# Survey of density, mean nearest-neighbour distance, formation energy and band gap across crystals of space group Cm

The table below gives the density, mean nearest-neighbour distance, formation energy and band gap of 10 crystals of space group Cm, calculated with PBEsol in the unnamed code.

| crystal | density (g/cm³) | mean nearest-neighbour distance (Å) | formation energy (eV/atom) | band gap (eV) |
|---|---|---|---|---|
| In6Sb3PN2 | 5.9 | 2.4223 | 0.2194 | 0.000 |
| Zn2SeS | 4.8 | 2.3488 | −0.7415 | 1.675 |
| AlSb | 5.1 | 2.7489 | 0.1359 | 0.000 |
| Li3AlGa2O6 | 3.7 | 1.7966 | −2.0874 | 1.169 |
| Li3Al2GaO6 | 3.2 | 1.7822 | −2.2943 | 1.518 |
| In6Bi2Sb3P | 6.1 | 2.7456 | −0.0198 | 0.000 |
| Cu3Ag6Pd3Sn4 | 10.3 | 2.7663 | −0.1342 | 0.000 |
| Pb4TeSO10 | 7.2 | 1.9000 | −1.2293 | 1.436 |
| ZrTiN2 | 6.5 | 2.1467 | −1.8762 | 0.000 |
| Sr2MgCd3Bi2Sb2 | 6.5 | 2.9849 | −0.5029 | 0.000 |

Of the crystals listed, In6Sb3PN2 has the highest formation energy, at 0.2194 eV/atom, and Li3Al2GaO6 the lowest formation energy, at −2.2943 eV/atom. Crystals with a larger mean nearest-neighbour distance tend, on the whole, to have a higher formation energy as well.

One departure from the trend involves Sr2MgCd3Bi2Sb2 and In6Sb3PN2. The mean nearest-neighbour distance is 2.9849 Å for Sr2MgCd3Bi2Sb2 and 2.4223 Å for In6Sb3PN2, whereas the formation energy is −0.5029 eV/atom and 0.2194 eV/atom respectively, so the formation energy of Sr2MgCd3Bi2Sb2 is lower despite its larger mean nearest-neighbour distance. A mean formation energy of −1.8703 eV/atom is found for the 3 crystals that contain oxygen, and one of −0.4170 eV/atom for those that do not.